LDA calculations in GPAW 26.7.0 supplied the surface energy and minimum direct gap of the 8 films that contain silicon in the following table.

| crystal | crystal structure | film | surface energy (J/m²) | minimum direct gap (eV) |
|---|---|---|---|---|
| Ti2Ni2SiGe(100) | Pmn2_1 | 3.6 Å | 2.39 | 0.16 |
| Ag2HgSiTe4(100) | I-42m | 9.3 Å | 0.55 | 0.63 |
| SiGeSnN4(010) | P2_1/m | 6.2 Å | 2.12 | 0.69 |
| Si2Ge3C(100) | Imm2 | 3.6 Å | 1.00 | 1.15 |
| HfSiC2(11-20) | P3m1 | 8.3 Å | 1.69 | 1.35 |
| Si3N4(0001) | P6_3/m | 7.2 Å | 3.12 | 1.89 |
| SiS2(110) | I-42d | 9.5 Å | 0.82 | 2.27 |
| SiO2(001) | P4_32_12 | 5.2 Å | 2.25 | 3.44 |

No crystal in the table exceeds Si3N4(0001) in surface energy (3.12 J/m²), and none falls below Ag2HgSiTe4(100) (0.55 J/m²). Between surface energy and minimum direct gap the table reveals no consistent trend.